This table lists the band gap, density and volume per atom of 6 crystals that contain gallium, calculated with r2SCANh in the unnamed code.

```
crystal           band gap (eV)  density (g/cm³)  volume per atom (Å³)
GdGaO3 (R3c)              5.662              8.2                 11.10
Gd3GaO6 (R3)              5.209              7.9                 13.47
Ga2O3 (R-3c)              4.586              6.5                  9.54
GdGa3O6 (R3)              4.450              7.2                 10.62
ScGa2InO6 (Imm2)          3.925              5.9                 11.17
ScGa2InS6 (Imm2)          1.141              3.8                 21.41
```

The largest band gap in the table belongs to GdGaO3, at 5.662 eV, and the smallest band gap belongs to ScGa2InS6, at 1.141 eV. In most cases, the crystals with a higher density also show a larger band gap. GdGa3O6 and Ga2O3 go against the trend. With 7.2 g/cm³ against 6.5 g/cm³, GdGa3O6 has the higher density, yet its band gap of 4.450 eV is smaller than the 4.586 eV of Ga2O3. The mean band gap is 5.107 eV across the 3 crystals that contain gadolinium, compared with 3.217 eV across the others.